# Results for crystals of space group P3m1 that contain palladium: elastic constant C13 and elastic constant C44

This table holds the elastic constant C13 and elastic constant C44 of 8 crystals of space group P3m1 that contain palladium. All values were computed in SevenNet at the SevenNet-l3i5 level.

<table>
<tr><th>crystal</th><th>C13 (GPa)</th><th>C44 (GPa)</th></tr>
<tr><td>Al3Ni2Cu3Pd4</td><td>112.5</td><td>4.6</td></tr>
<tr><td>In3Ni2Cu3Pd4</td><td>94.0</td><td>7.2</td></tr>
<tr><td>GaAuPdSn</td><td>79.1</td><td>13.7</td></tr>
<tr><td>AuPdSnSb</td><td>71.2</td><td>15.7</td></tr>
<tr><td>InAuPdSn</td><td>65.5</td><td>21.1</td></tr>
<tr><td>InAu2Pd</td><td>100.3</td><td>32.5</td></tr>
<tr><td>Co3Ni2Pd5</td><td>124.2</td><td>50.5</td></tr>
<tr><td>Fe3Co10Pd</td><td>88.5</td><td>88.5</td></tr>
</table>

The elastic constant C13 ranges from 65.5 GPa for InAuPdSn up to 124.2 GPa for Co3Ni2Pd5. The elastic constants C44 do not follow the elastic constants C13 in any clear way in these data.